# Notes on formation energy, isotopically pure lattice thermal conductivity at 300 K and mean nearest-neighbour distance of crystals that contain zinc

This table holds the formation energy, isotopically pure lattice thermal conductivity at 300 K and mean nearest-neighbour distance of 17 crystals that contain zinc, calculated with PET-OMAD-S in UPET. I did not calculate the mean atomic mass. It is fixed by the formula of each crystal.

```
crystal      structure  mean atomic mass (u)  formation energy (eV/atom)  lattice thermal conductivity at 300 K, single isotopes (W/(m K))  mean nearest-neighbour distance (Å)
ZnCdHgTe3         Imm2                126.86                       −0.30                                                              1.42                                 2.73
Zn3HgSe2S2        P3m1                 77.35                       −0.57                                                              2.47                                 2.40
ZnCdTe2           P3m1                108.25                       −0.37                                                              3.58                                 2.68
SrZn2As2         P-3m1                 73.64                       −0.66                                                              4.54                                 2.64
ZnCu2PbS4          I-4                 65.99                       −0.39                                                              5.79                                 2.31
Mg2Zn2CdSe5      I-4m2                 68.66                       −0.86                                                              6.34                                 2.51
Zn6Te3Se2S        P3m1                 80.42                       −0.52                                                              7.33                                 2.47
Zn3CdSe2S2        P3m1                 66.33                       −0.67                                                              8.60                                 2.40
Ca2ZnN2         I4/mmm                 34.71                       −0.82                                                              9.44                                 2.04
Zn2TeS             R3m                 72.60                       −0.54                                                             10.19                                 2.40
Zn5Te2Se3          R3m                 81.90                       −0.54                                                             10.20                                 2.48
Mg2Zn2CdS5       I-4m2                 45.21                       −1.01                                                             10.36                                 2.39
MgZn3SeS3         P3m1                 49.45                       −0.92                                                             12.58                                 2.35
Zn5Se4S            R3m                 67.48                       −0.70                                                             14.65                                 2.40
MgZn2S3          I-4m2                 41.87                       −1.02                                                             16.58                                 2.35
CdZnS2           P-4m2                 60.48                       −0.72                                                             16.72                                 2.38
Zn3BeSe4         P-43m                 65.13                       −0.69                                                             17.09                                 2.32
```

As a rule in this table, a higher mean atomic mass goes together with a lower isotopically pure lattice thermal conductivity at 300 K. I note Zn5Te2Se3 against ZnCu2PbS4 as an exception: the mean atomic mass is 81.90 u vs. 65.99 u, so the mean atomic mass of Zn5Te2Se3 is higher, while its isotopically pure lattice thermal conductivity at 300 K, 10.20 W/(m K), is higher than the 5.79 W/(m K) I get for ZnCu2PbS4. Zn3BeSe4 has the highest isotopically pure lattice thermal conductivity at 300 K in the table, 17.09 W/(m K), and ZnCdHgTe3 has the lowest isotopically pure lattice thermal conductivity at 300 K, 1.42 W/(m K).